# Crystals with the zinc-blende structure: density, maximum zone-centre phonon frequency without LO shift and mean nearest-neighbour distance

Below are calculated density, maximum zone-centre phonon frequency without LO shift and mean nearest-neighbour distance for 8 crystals with the zinc-blende structure. Method: PET-OMAD-S, program: UPET. The mean atomic mass column isn't a calculated result. It follows directly from the formula.

```
crystal	density (g/cm³)	mean atomic mass (u)	max. phonon at Γ, no LO shift (cm⁻¹)	mean nearest-neighbour distance (Å)
InSb	5.7	118.3	175	2.82
HfGe	7.7	125.6	210	2.61
PtGe	10.5	133.9	236	2.40
AlSb	4.2	74.4	309	2.67
MgO	2.8	20.2	496	1.98
WC	12.8	97.9	602	2.02
CoN	6.6	36.5	622	1.82
TaC	11.6	96.5	642	2.08
```

As a rule, though with exceptions, the mean nearest-neighbour distance is smaller where the maximum zone-centre phonon frequency without LO shift is higher. Compare TaC and MgO: TaC has a maximum zone-centre phonon frequency without LO shift of 642 cm⁻¹ and MgO one of 496 cm⁻¹, so TaC has the higher maximum zone-centre phonon frequency without LO shift. Its mean nearest-neighbour distance is larger, though: 2.08 Å for TaC, 1.98 Å for MgO. The largest mean nearest-neighbour distance belongs to InSb (2.82 Å), the smallest to CoN (1.82 Å).